## Electron affinity, ionisation energy and minimum direct gap of films that contain indium

This table contains calculated values of electron affinity, ionisation energy and minimum direct gap for 13 films that contain indium. All calculations were done in GPAW 26.7.0 using HSE06@PBE. The crystal structures had been relaxed with PBEsol before these calculations.

```
crystal               crystal structure    film  electron affinity (eV)  ionisation energy (eV)  minimum direct gap (eV)
GaInTeS(100)                     Pmn2_1   8.2 Å                   4.829                    5.73                      1.2
Al2InAs3(100)                     I-4m2   6.2 Å                   4.698                    5.49                      1.3
In2SeS(100)                      Pmn2_1   6.1 Å                   4.637                    5.92                      1.5
GaIn3As2P2(010)                      Cm   6.2 Å                   4.438                    5.44                      1.4
Ga5InAs6(10-10)                    P31m   6.1 Å                   4.220                    5.73                      2.0
In2S3(0001)                        R-3c   5.9 Å                   4.216                    6.50                      2.3
Al3In3SbAs3P2(10-10)               P31m  18.6 Å                   3.623                    5.27                      1.7
AlGaIn2P4(010)                       Cm   8.0 Å                   3.521                    5.92                      2.6
GaIn2P3(100)                      I-4m2   4.0 Å                   3.483                    5.76                      2.3
AlGaInP3(010)                      Imm2   4.0 Å                   3.468                    5.96                      2.5
AlIn2P3(11-20)                     P3m1   4.1 Å                   3.397                    6.03                      2.8
InTlSe2(101)                     I4/mcm  10.4 Å                   3.304                    5.15                      1.9
NaInSe2(11-20)                     R-3m   4.0 Å                   3.143                    6.19                      3.0
```

- With 3.0 eV, NaInSe2(11-20) has the largest minimum direct gap in the table, while GaInTeS(100) has the smallest, 1.2 eV.
- For most crystals in the table, a larger electron affinity corresponds to a smaller minimum direct gap.
- This does not hold for AlGaIn2P4(010) and InTlSe2(101): AlGaIn2P4(010) has the larger electron affinity of the two, 3.521 eV compared with 3.304 eV, while its minimum direct gap of 2.6 eV is larger than the 1.9 eV of InTlSe2(101).
- The same kind of exception occurs for Ga5InAs6(10-10) and Al3In3SbAs3P2(10-10). Although Ga5InAs6(10-10) has the larger electron affinity of the two (4.220 eV against 3.623 eV), its minimum direct gap is larger: 2.0 eV against 1.7 eV.
- For the 4 crystals that contain arsenic, the mean minimum direct gap is 1.6 eV. The rest have a mean of 2.2 eV.